We calculated the minimum direct gaps of 6 crystals of space group P4/nmm that contain fluorine with HSEsol, using VASP. The values are collected below. The geometries used here were relaxed with PBEsol in a separate step. The column for mean atomic mass is taken from the formula of each crystal rather than calculated.

| crystal | minimum direct gap (eV) | mean atomic mass (u) |
|---|---|---|
| SrClF | 7.180 | 47.36 |
| CaClF | 7.131 | 31.51 |
| BaClF | 6.668 | 63.93 |
| BaBrF | 5.910 | 78.74 |
| BaIF | 4.790 | 94.41 |
| PbClF | 4.464 | 87.22 |

Of all entries, SrClF reaches the largest minimum direct gap with 7.180 eV, while PbClF stays at 4.464 eV, the smallest value listed. There is a general tendency for the minimum direct gap to be smaller in crystals where the mean atomic mass is higher.

SrClF goes against this tendency. Its mean atomic mass is higher than that of CaClF (47.36 u against 31.51 u), yet its minimum direct gap is larger (7.180 eV against 7.131 eV). The minimum direct gap decreases step by step down the group: BaClF 6.668 eV, BaBrF 5.910 eV, BaIF 4.790 eV.